## Maximum atomic spin moment, degree of spin polarisation near the Fermi level and density of states near the Fermi level of crystals of two elements

This entry covers 12 crystals of two elements. Their maximum atomic spin moment, degree of spin polarisation near the Fermi level and density of states near the Fermi level were calculated with PBEsol, using Quantum ESPRESSO. PBE was used for the preceding structure relaxation.

```
crystal	max. spin moment of an atom (μB)	degree of spin polarisation (%)	DOS within 0.2 eV of the Fermi level (states/eV per atom)
NiPd (R-3m)	0.9	78.81	1.7
LaCo5 (P6/mmm)	1.6	80.43	1.7
Ni3Ag (Fm-3m)	0.6	76.88	1.6
Ni2Pt (C2/m)	0.8	73.83	1.6
FeNi3 (P-6m2)	2.5	70.49	1.2
MnNi3 (Cu3Au type)	3.1	0.29	1.0
CoCu (NiAs type)	1.7	67.59	1.0
MnPd3 (I4/mmm)	4.0	0.82	0.9
FeB (Cmcm)	1.4	42.55	0.8
FePd (P4/mmm)	3.0	60.13	0.7
FeCo (CsCl type)	2.8	50.72	0.6
VO2 (rutile)	0.8	91.15	0.5
```

The largest maximum atomic spin moment here is 4.0 μB, for MnPd3. The smallest is 0.6 μB, for Ni3Ag. Sorting by degree of spin polarisation near the Fermi level roughly sorts by maximum atomic spin moment in the opposite direction. The match is not exact. LaCo5 and Ni2Pt do not fit the tendency. The degree of spin polarisation near the Fermi level is 80.43 % for LaCo5 and 73.83 % for Ni2Pt. The maximum atomic spin moment is 1.6 μB for LaCo5 and 0.8 μB for Ni2Pt, so the maximum atomic spin moment of LaCo5 is larger.